Selenium-doped crystals, calculated change in volume per atom and maximum gap near the Fermi level

Values of change in volume per atom and maximum gap near the Fermi level for 7 selenium-doped crystals follow. They were calculated with r2SCAN+D3(BJ)-ATM in the unnamed plane-wave code.

| crystal | crystal structure | defect | change in volume (%) | max. gap near the Fermi level (eV) |
|---|---|---|---|---|
| Bi2Te3 | R-3m | Se-doped, cell of 35 atoms | -0.8 | 0.70 |
| MgO | rock salt | Se-doped, cell of 54 atoms | 2.7 | 1.86 |
| WMoS4 | Cm | Se-doped, cell of 36 atoms | 0.7 | 1.07 |
| ZnSnO3 | R-3 | Se-doped, cell of 40 atoms | 2.1 | 1.62 |
| La2O3 | P-3m1 | Se-doped, cell of 45 atoms | 4.2 | 3.60 |
| ZnCu2SiS4 | Pmn2_1 | Se-doped, cell of 32 atoms | 1.0 | 1.77 |
| Na3InP2O8 | C2/m | Se-doped, cell of 42 atoms | 4.5 | 3.69 |

The largest change in volume per atom belongs to Se-doped Na3InP2O8, at 4.5 %. The smallest change in volume per atom belongs to Se-doped Bi2Te3, at -0.8 %. On the whole, the change in volume per atom is larger where the maximum gap near the Fermi level is larger. Se-doped ZnCu2SiS4 is an exception: its maximum gap near the Fermi level is larger than that of Se-doped ZnSnO3 (1.77 eV against 1.62 eV), yet its change in volume per atom is smaller (1.0 % against 2.1 %). The 4 crystals that contain oxygen have a mean change in volume per atom of 3.4 %, the others one of 0.3 %.